For 10 crystals that contain nitrogen I computed the density of states near the Fermi level and Fermi velocity with r2SCAN+SOC in the unnamed plane-wave code, and the results are collected in the table below. The geometries used here come from an earlier relaxation with r2SCAN. The mean atomic mass given in the table is derived from the formula alone.

| crystal | structure | DOS within 0.2 eV of the Fermi level (states/eV per atom) | mean Fermi velocity (×10⁵ m/s) | mean atomic mass (u) |
|---|---|---|---|---|
| VWN2 | Imm2 | 0.496 | 3.94 | 65.7 |
| Ca2N | R-3m | 0.261 | 5.29 | 31.4 |
| TiWCN | R3m | 0.319 | 6.26 | 64.4 |
| TaNbN2 | P3m1 | 0.223 | 3.35 | 75.5 |
| Sr2N | R-3m | 0.287 | 5.19 | 63.1 |
| TiMoCN | R3m | 0.371 | 5.42 | 42.5 |
| Ba2N | R-3m | 0.514 | 3.16 | 96.2 |
| YZrN2 | R-3m | 0.233 | 8.39 | 52.0 |
| ZrTiN2 | P4/mmm | 0.410 | 7.41 | 41.8 |
| In2AsN | R3m | 0.153 | 3.58 | 79.6 |

There is a general tendency for the Fermi velocity to be lower where the mean atomic mass is higher, with some exceptions. This does not hold for YZrN2 and Ca2N: the mean atomic mass of YZrN2 is higher (52.0 u compared with 31.4 u), but its Fermi velocity is higher, 8.39 ×10⁵ m/s against 5.29 ×10⁵ m/s. Along Ca2N 5.29 ×10⁵ m/s, Sr2N 5.19 ×10⁵ m/s, Ba2N 3.16 ×10⁵ m/s, where a single element is replaced by the next one down its group, the Fermi velocity drops steadily. Taking only the 3 crystals that contain titanium, the average Fermi velocity is 6.36 ×10⁵ m/s, compared with 4.70 ×10⁵ m/s for those that do not.